The table lists 7 crystals that contain lanthanum with their isotopically pure lattice thermal conductivity at 300 K and volume per atom, calculated with r2SCAN in the unnamed code.

```
crystal	structure	lattice thermal conductivity at 300 K, single isotopes (W/(m K))	volume per atom (Å³)
La2O3	P-3m1	4.1	16.4
LaYO3	P-6m2	12.1	20.7
La2O3	R-3c	5.4	17.6
LaTaO4	C2/c	3.8	13.8
LaScO3	P-6m2	10.3	18.6
LaVO4	I4_1/amd	8.1	15.2
LaLuO3	P-6m2	11.7	20.0
```

- Of all entries, the isotopically pure lattice thermal conductivity at 300 K is highest for LaYO3, at 12.1 W/(m K), and lowest for LaTaO4, at 3.8 W/(m K).
- Crystals with a higher isotopically pure lattice thermal conductivity at 300 K mostly have a larger volume per atom as well.
- LaVO4 and La2O3 (P-3m1) run against this. LaVO4 has the higher isotopically pure lattice thermal conductivity at 300 K (8.1 W/(m K) against 4.1 W/(m K)), but its volume per atom, 15.2 Å³, is smaller than the 16.4 Å³ of La2O3 (P-3m1).